## Distance to the site's neighbours and change in volume per atom across point defects in crystals that contain titanium

Table below has 7 point defects in crystals that contain titanium. Columns: distance to the site's neighbours and change in volume per atom. All values calculated with vdW-DF3-opt2 in Quantum ESPRESSO 7.5.

```
crystal    crystal structure                      defect  mean distance to neighbours (Å)  change in volume (%)
Ti4ZnPbN2              P-6m2                       25% O                            2.103                   0.1
Ti4AlN3             P6_3/mmc                     16.7% C                            2.125                   0.8
TiO2                I4_1/amd  Pt-doped, cell of 30 atoms                            2.000                   0.9
Ti7TaC4                  R3m   W-doped, cell of 48 atoms                            2.097                  -0.7
SrTiO3                I4/mcm  Cu-doped, cell of 40 atoms                            1.957                  -0.5
TiB2                  P6/mmm  Zr-doped, cell of 54 atoms                            2.422                   1.3
Sr2TiO4               I4/mmm  Se-doped, cell of 35 atoms                            2.393                   6.3
```

Trend: larger change in volume per atom, larger distance to the site's neighbours. It holds for most rows, not all. Pt-doped TiO2 and Ti4ZnPbN2 with 25% O go against this. Change in volume per atom: 0.9 % for Pt-doped TiO2, 0.1 % for Ti4ZnPbN2 with 25% O. Distance to the site's neighbours: 2.000 Å for Pt-doped TiO2, 2.103 Å for Ti4ZnPbN2 with 25% O. So Pt-doped TiO2 has the larger change in volume per atom but the smaller distance to the site's neighbours. For change in volume per atom, Se-doped Sr2TiO4 is at the top with 6.3 % and W-doped Ti7TaC4 at the bottom with -0.7 %.